## Crystals that contain manganese and their formation energy, volume per atom and net spin moment per atom

The formation energy, volume per atom and net spin moment per atom shown here for 11 crystals that contain manganese were obtained by calculation, with PBE as the method and VASP as the program. The column for mean atomic mass is determined by the formula alone, not by the calculations.

\begin{tabular}{lrrrrr}
\hline
crystal & structure & formation energy (eV/atom) & mean atomic mass (u) & volume per atom (Å³) & net moment per atom (μB) \\
\hline
Mn4Cr8SiGe3 & R-3m & -0.03 & 55.11 & 12.70 & 0.238 \\
MnFeBi2O6 & P4/mmm & -1.19 & 62.47 & 11.64 & 0.651 \\
SrMnS3 & P6\_3mc & -1.10 & 47.75 & 20.93 & 0.592 \\
V3Mn20C6 & Fm-3m & -0.13 & 45.64 & 9.74 & 0.496 \\
MnFeCo3Si3 & P-31m & -0.39 & 46.48 & 11.76 & 0.629 \\
MnCoPd2 & Cm & -0.04 & 81.68 & 14.09 & 1.571 \\
Mn5Cu4As4 & C2/m & -0.02 & 63.74 & 14.08 & 0.000 \\
Hf9MnCr3Mo & P6\_3/mmc & -0.01 & 136.66 & 18.63 & 0.111 \\
Ta4Mn4Si7 & I4/mmm & -0.52 & 76.01 & 13.46 & 0.292 \\
BaMn2Al9 & C2/c & -0.03 & 40.84 & 19.30 & 0.339 \\
Mn4FeC2 & P1 & -0.03 & 42.80 & 9.14 & 0.000 \\
\hline
\end{tabular}

The formation energy spans from -1.19 eV/atom for MnFeBi2O6 up to -0.01 eV/atom for Hf9MnCr3Mo. On the whole, crystals with a larger net spin moment per atom have a lower formation energy, though there are exceptions. One exception is MnCoPd2 compared with SrMnS3. Although the net spin moment per atom of MnCoPd2 is larger, at 1.571 μB against 0.592 μB, its formation energy of -0.04 eV/atom is higher than the -1.10 eV/atom of SrMnS3. Likewise, when we compare V3Mn20C6 with Ta4Mn4Si7, V3Mn20C6 has the larger net spin moment per atom of the two, at 0.496 μB versus 0.292 μB, whereas its formation energy, -0.13 eV/atom, is higher than that of Ta4Mn4Si7, which is -0.52 eV/atom. The volumes from PBE are usually slightly larger than measured ones, and the densities therefore slightly lower.